For this report I calculated the Drude plasma energy, volume per atom and product of resistivity and mean free path of 6 crystals of space group Immm, using PBE in VASP 6.6.1, and the results are gathered in the table below.

| crystal | Drude plasma energy (eV) | volume per atom (Å³) | resistivity × mean free path (×10⁻¹⁶ Ω m²) |
|---|---|---|---|
| Zr2InN3 | 4.70 | 12.58 | 14.36 |
| Mg3Ag | 6.69 | 20.40 | 12.65 |
| ScTiB4 | 4.94 | 9.27 | 12.49 |
| Sn3SbAs2 | 7.84 | 26.24 | 10.42 |
| Sn3Sb2As | 7.71 | 27.93 | 10.39 |
| HfVB4 | 5.05 | 9.00 | 9.99 |

The volume per atom is largest for Sn3Sb2As, at 27.93 Å³, and smallest for HfVB4, at 9.00 Å³. There is a general tendency for the Drude plasma energy to be higher where the volume per atom is larger. Zr2InN3 goes against this. Its volume per atom is larger than that of HfVB4 (12.58 Å³ against 9.00 Å³), yet its Drude plasma energy is lower (4.70 eV against 5.05 eV).